Calculated values: density and maximum atomic spin moment of crystals of the CsCl type

All values in the table were calculated with MS2 in VASP 6.6.1 and give the density and maximum atomic spin moment of 8 crystals of the CsCl type.

```
crystal,density (g/cm³),max. spin moment of an atom (μB)
MnHg,12.0,4.0
MnAl,5.4,1.9
FePd,9.8,3.1
MnZn,7.8,2.8
CoSi,6.8,1.0
TiAg,7.5,0.8
MnAu,12.9,4.1
TiCu,6.5,0.6
```

The density is highest for MnAu (12.9 g/cm³) and lowest for MnAl (5.4 g/cm³). Where the maximum atomic spin moment is larger, the density is mostly higher as well. One exception is MnAl, whose maximum atomic spin moment (1.9 μB) is larger than that of TiAg (0.8 μB) while its density (5.4 g/cm³) is lower than that of TiAg (7.5 g/cm³).